This table holds calculated net spin moment per atom and degree of spin polarisation near the Fermi level for 10 crystals of space group R-3m. I ran the calculations in FLEUR MaX-R8.1 at the PW91 level. The crystal structures come from an earlier relaxation with PBE. The column with the mean atomic mass is taken from the formula, not from the calculations.

| crystal | net moment per atom (μB) | mean atomic mass (u) | degree of spin polarisation (%) |
|---|---|---|---|
| Nb3CrN4 | 0.281 | 48.34 | 1.1 |
| Fe2Co4SiSb | 1.201 | 62.16 | 23.9 |
| Fe2Co4SiPb | 1.182 | 72.84 | 24.1 |
| Co3Ir | 1.319 | 92.25 | 35.2 |
| In2Fe3 | 1.250 | 79.43 | 49.4 |
| Co3Rh | 1.420 | 69.93 | 51.0 |
| FeCo | 2.061 | 57.39 | 59.0 |
| Co3Cu | 1.212 | 60.09 | 67.9 |
| Ni4Pt | 0.586 | 85.97 | 77.5 |
| ZnCoO2 | 0.750 | 39.08 | 99.8 |

Sorting the crystals by mean atomic mass does not bring their net spin moment per atom into any recognisable order. In this table the largest net spin moment per atom belongs to FeCo, with 2.061 μB, and the smallest net spin moment per atom to Nb3CrN4, with 0.281 μB.